Calculations with PBE in ABINIT 10.8.3 gave the band gaps of 7 crystals that contain indium, which are collected in the table. The mean atomic mass in the table is not a result of the calculations. It follows directly from the chemical formula.

```
crystal     structure  mean atomic mass (u)  band gap (eV)
InNi2Bi        Pmn2_1                   110           0.00
In3Ag           P-6m2                   113           0.00
InN           WC type                    64           0.00
AlInCu2S4       P-3m1                    50           1.16
YScInN3          Imm2                    48           1.21
ScAlGaInO6         R3                    35           2.90
Al5InN6          P2/m                    28           3.28
```

A higher mean atomic mass mostly goes together with a smaller band gap in this table. For the 3 entries that contain aluminium, the mean band gap comes to 2.45 eV. The rest of the table averages 0.30 eV.